### The minimum direct gap and density of crystals that contain tin

The table below lists the minimum direct gap and density of 14 crystals that contain tin, calculated with r2SCAN in GPAW 26.7.0.

<table>
<tr><th>crystal</th><th>structure</th><th>minimum direct gap (eV)</th><th>density (g/cm³)</th></tr>
<tr><td>Li2MgSnS4</td><td>Pc</td><td>3.1</td><td>2.64</td></tr>
<tr><td>SiGeSnO6</td><td>P1</td><td>3.8</td><td>4.06</td></tr>
<tr><td>Ge2SnS2O4</td><td>P1</td><td>2.3</td><td>4.06</td></tr>
<tr><td>Si3Ge2Sn</td><td>Imm2</td><td>0.3</td><td>4.15</td></tr>
<tr><td>CsSnIBr2</td><td>P4/mmm</td><td>0.4</td><td>4.18</td></tr>
<tr><td>SiSn</td><td>zinc blende</td><td>1.0</td><td>4.48</td></tr>
<tr><td>MgSnO2</td><td>R3m</td><td>0.6</td><td>4.67</td></tr>
<tr><td>Si4Ge6SnPb</td><td>Pm</td><td>0.4</td><td>5.04</td></tr>
<tr><td>SnTe</td><td>P6_3/mmc</td><td>0.5</td><td>5.07</td></tr>
<tr><td>Ge2SnN4</td><td>Pm</td><td>1.6</td><td>5.56</td></tr>
<tr><td>Ba2SnO4</td><td>I4/mmm</td><td>3.8</td><td>6.57</td></tr>
<tr><td>CoSnO3</td><td>R-3</td><td>1.0</td><td>6.61</td></tr>
<tr><td>ZnSnO2</td><td>I4_1/amd</td><td>0.3</td><td>6.73</td></tr>
<tr><td>SnPbSeS</td><td>Amm2</td><td>1.1</td><td>6.74</td></tr>
</table>

The values in the table reveal no clear connection between minimum direct gap and density. Among these crystals, SnPbSeS has the highest density, at 6.74 g/cm³, and Li2MgSnS4 the lowest, at 2.64 g/cm³.